Calculated values of the band gaps are presented for 14 crystals that contain scandium. The calculations were carried out with VASP 6.6.1 at the TASK level. All structures had been optimised with r2SCAN before the present calculations. Values of the mean atomic mass are derived from the formula rather than from the calculations.

```
crystal        structure  band gap (eV)  mean atomic mass (u)
Sc3CoCu2           P-3m1           0.00                 53.48
Y2Sc2InN5           C2/m           1.66                 45.26
ScGaO3               R3c           5.70                 32.54
ScAlN2              Pmmn           1.71                 24.99
ScAuSn      half-Heusler           0.35                120.21
Sc2Al2InN5          C2/m           2.69                 32.87
Sc2In2BN5            R3m           1.72                 40.04
ScNbO4              P2/c           4.41                 33.64
ScCu           CsCl type           0.00                 54.25
LaYSc3BiO9            Cm           4.27                 47.71
ScCo           CsCl type           0.00                 51.94
Sc2Ga2InN5          C2/m           2.91                 41.42
ScInN2              C2/m           2.30                 46.95
ScGaN2              Pmmn           2.38                 35.67
```

On the whole, the data show an inverse tendency, with a lower mean atomic mass mostly found alongside a larger band gap. One exception is LaYSc3BiO9 relative to ScAlN2. The band gap is 4.27 eV for LaYSc3BiO9 and 1.71 eV for ScAlN2, but the mean atomic mass of LaYSc3BiO9, 47.71 u, is higher than the 24.99 u of ScAlN2. The 3 crystals that contain oxygen have a mean band gap of 4.79 eV, compared with 1.43 eV for the remainder.